**Density of states near the Fermi level and maximum atomic spin moment across point defects in crystals that contain silicon**

The table below collects the density of states near the Fermi level and maximum atomic spin moment for 10 point defects in crystals that contain silicon, computed with r2SCAN in the unnamed plane-wave code. One thing to keep in mind is that the structures were relaxed beforehand with a different method, PBE.

| crystal | crystal structure | defect | DOS within 0.4 eV of the Fermi level (states/eV per atom) | max. spin moment of an atom (μB) |
|---|---|---|---|---|
| V5Si3 | P6_3/mcm | W-doped, cell of 32 atoms | 0.72 | 0.8 |
| V2Si3C5 | P3m1 | C-on-Si antisite (site 3 of 3), cell of 40 atoms | 0.34 | 0.3 |
| YTiSi | P4/nmm | Si vacancy, cell of 23 atoms | 0.64 | 0.8 |
| Co2Ni2SiGe | Pm | Co-on-Ge antisite (next to 6 Co and 4 Ni), cell of 24 atoms | 0.58 | 2.2 |
| BaEuSi4 | P-3m1 | C interstitial, cell of 25 atoms | 0.60 | 6.7 |
| Cu4SiGeO8 | I-4 | 12.5% N | 0.25 | 0.6 |
| LuMnCoSi2 | I-4m2 | Ti-doped, cell of 25 atoms | 0.51 | 2.9 |
| Pd4Pt2Si2Ge | Amm2 | Fe-doped, cell of 36 atoms | 0.24 | 2.3 |
| Co2Ni3PtSi6 | Pm | Co-on-Si antisite (site 2 of 6), cell of 24 atoms | 0.40 | 1.5 |
| GdPdRuSi2 | I-4m2 | Si-on-Pd antisite, cell of 25 atoms | 0.46 | 7.1 |

Sorting these crystals by density of states near the Fermi level tells us nothing clear about their maximum atomic spin moment. If we look down the maximum atomic spin moment column, the Si-on-Pd antisite in GdPdRuSi2 has the largest maximum atomic spin moment, 7.1 μB, while the C-on-Si antisite in V2Si3C5 has the smallest maximum atomic spin moment, 0.3 μB.